**Results for crystals of space group P4/mmm that contain oxygen: effective electron mass, band gap and mean nearest-neighbour distance**

The table below lists the effective electron mass, band gap and mean nearest-neighbour distance of 6 crystals of space group P4/mmm that contain oxygen. I calculated all values with r2SCAN in VASP 6.6.1.

| crystal | electron mass (mₑ) | band gap (eV) | mean nearest-neighbour distance (Å) |
|---|---|---|---|
| Sr2ZrSnO6 | 0.334 | 3.4 | 2.2102 |
| La2ScInO6 | 0.787 | 2.8 | 2.2045 |
| Ba3ZrTi2O9 | 0.713 | 2.2 | 2.1706 |
| Ca2TaAlO6 | 0.422 | 2.0 | 2.0368 |
| ZrSiGe2O6 | 0.242 | 1.3 | 1.9955 |
| HfAl2PbO6 | 0.555 | 2.6 | 1.9787 |

The mean nearest-neighbour distance is largest for Sr2ZrSnO6, with 2.2102 Å, and smallest for HfAl2PbO6, with 1.9787 Å. In most cases, the crystal with the larger band gap also has the larger mean nearest-neighbour distance. I note an exception in HfAl2PbO6 and Ca2TaAlO6: HfAl2PbO6 has the larger band gap (2.6 eV, against 2.0 eV for Ca2TaAlO6), while its mean nearest-neighbour distance of 1.9787 Å is smaller than the 2.0368 Å of Ca2TaAlO6.